### Calculated maximum atomic spin moment, density of states near the Fermi level and work function of films with (110) faces

This table holds calculated maximum atomic spin moment, density of states near the Fermi level and work function for 9 films with (110) faces. The method is PBE, and the program is GPAW. The structures used here were relaxed with PBEsol in advance.

| crystal | crystal structure | film | max. spin moment of an atom (μB) | DOS within 0.2 eV of the Fermi level (states/eV per atom) | work function (eV) |
|---|---|---|---|---|---|
| Co(110) | fcc | 6.1 Å | 1.825 | 1.19 | 3.5 |
| Ni(110) | – | 7 Å, Ni at the surface | 0.792 | 1.67 | 4.5 |
| MnRh(110) | – | 8 Å, Mn at the surface | 3.614 | 1.02 | 4.6 |
| FeNi(110) | – | 9 Å, Fe at the surface | 2.886 | 0.89 | 4.6 |
| MnBe2Co(110) | Heusler | 5.6 Å | 3.081 | 0.67 | 4.8 |
| Fe(110) | bcc | 9.9 Å | 2.406 | 1.13 | 4.9 |
| FePt(110) | P4/mmm | 7.6 Å | 3.006 | 1.09 | 5.0 |
| Ni2AgAu(110) | – | 8 Å, Au at the surface | 0.481 | 1.40 | 5.1 |
| Ni2AuPt(110) | – | 8 Å, Au at the surface | 0.709 | 1.39 | 5.1 |

A higher density of states near the Fermi level tends to go with a smaller maximum atomic spin moment. Against this tendency, the density of states near the Fermi level of Ni(110) exceeds that of Ni2AgAu(110) (1.67 states/eV per atom against 1.40 states/eV per atom), while its maximum atomic spin moment is larger: 0.792 μB against 0.481 μB. The maximum atomic spin moment is largest for MnRh(110), at 3.614 μB, and smallest for Ni2AgAu(110), at 0.481 μB.